Calculated values of minimum optical phonon frequency and maximum zone-centre phonon frequency without LO shift for 10 crystals of space group P-6m2 follow. Method: PBEsol. Program: unnamed code.

```
crystal   min. optical phonon at Γ (cm⁻¹)  max. phonon at Γ, no LO shift (cm⁻¹)
SnSiO4                            −121.95                               1171.46
HfAlW                              −72.23                                235.32
ScTaS2                             −65.21                                424.35
Zn2PI                               11.27                                224.28
Pb6TeSe5                            17.65                                148.07
CdAgN                               46.16                                607.08
PtRh3                               69.70                                243.62
Fe2SeS                             117.82                                327.58
Ta2AsP                             154.60                                380.52
Mo2SiP                             203.37                                450.82
```

Knowing the minimum optical phonon frequency says little here about the maximum zone-centre phonon frequency without LO shift. Crystals that contain phosphorus (3 in the table) average 123.08 cm⁻¹ in minimum optical phonon frequency, the remaining ones −1.15 cm⁻¹.

Phonon frequencies listed as negative are imaginary. A structure with such a mode is not stable in the form given.